**Crystals that contain gallium: maximum zone-centre phonon frequency without LO shift and mean nearest-neighbour distance**

Here we look at 7 crystals that contain gallium. The table shows their maximum zone-centre phonon frequency without LO shift and mean nearest-neighbour distance. We calculated these values with PBE, using VASP.

```
crystal      structure  max. phonon at Γ, no LO shift (cm⁻¹)  mean nearest-neighbour distance (Å)
Be2GaN2Cl        P-6m2                                 781.6                                1.915
Ga2AsP             R3m                                 337.4                                2.412
GaBPN             P3m1                                 858.7                                1.786
Sc3GaN4           Pmm2                                 642.3                                2.081
Li2GaPt          F-43m                                 414.0                                2.627
GaGe       zinc blende                                 186.5                                2.510
Al4GaN5           C2/m                                 722.0                                2.035
```

Let us start with the mean nearest-neighbour distance. Li2GaPt has the largest mean nearest-neighbour distance in the table, at 2.627 Å. GaBPN has the smallest, at 1.786 Å. The mean nearest-neighbour distance and the maximum zone-centre phonon frequency without LO shift tend to move in opposite directions. Where the mean nearest-neighbour distance is larger, the maximum zone-centre phonon frequency without LO shift is usually lower. A few crystals may not follow this. Be careful with this trend. For Li2GaPt, the mean nearest-neighbour distance is 2.627 Å and the maximum zone-centre phonon frequency without LO shift is 414.0 cm⁻¹. For Ga2AsP, the mean nearest-neighbour distance is 2.412 Å and the maximum zone-centre phonon frequency without LO shift is 337.4 cm⁻¹. Here the larger mean nearest-neighbour distance comes with a maximum zone-centre phonon frequency without LO shift that is higher.